# Results for crystals of three elements: density, density of states near the Fermi level, formation energy and volume per atom

For 11 crystals of three elements, the density, density of states near the Fermi level, formation energy and volume per atom were calculated with PBEsol, using VASP. The values are collected below.

```
crystal           density (g/cm³)  DOS within 0.2 eV of the Fermi level (states/eV per atom)  formation energy (eV/atom)  volume per atom (Å³)
TaNb3C4 (Imm2)                9.3                                                        0.8                     -0.2215                11.337
CuAgGe2 (P-3m1)               7.7                                                        0.4                      0.1073                17.049
ZrTiSi4 (Amm2)                4.6                                                        0.2                     -0.7056                15.147
Al6CoNi (P-6m2)               4.2                                                        0.3                     -0.3506                13.946
TiTaB2 (R-3m)                 9.0                                                        0.4                     -0.5442                11.576
HfRuN2 (P4/mmm)              12.1                                                        0.7                     -0.7662                10.547
Mo2As2O (R-3m)                6.1                                                        0.7                     -0.1818                19.552
HfFeIr6 (Fm-3m)              20.1                                                        1.1                     -0.3454                14.315
Ta3Nb2N5 (Cm)                12.5                                                        0.1                     -1.3692                10.652
VMo2N (P6_3/mmc)              8.4                                                        0.8                     -0.0874                12.679
NaZnO4 (P2/m)                 3.9                                                        0.7                     -0.7869                10.696
```

The largest volume per atom in the set belongs to Mo2As2O at 19.552 Å³, the smallest to HfRuN2 at 10.547 Å³. Sorting by volume per atom roughly sorts by formation energy as well, in the same direction. One case against the tendency: ZrTiSi4 has a volume per atom of 15.147 Å³ and TaNb3C4 one of 11.337 Å³, but the formation energy of ZrTiSi4 (-0.7056 eV/atom) is lower than that of TaNb3C4 (-0.2215 eV/atom). Averaged over the 3 crystals that contain tantalum, the volume per atom is 11.188 Å³. Over the rest it is 14.241 Å³. With a volume per atom of 10.547 Å³ for HfRuN2 and 10.652 Å³ for Ta3Nb2N5, the two are close in volume per atom. Their formation energies, -0.7662 eV/atom and -1.3692 eV/atom, are not.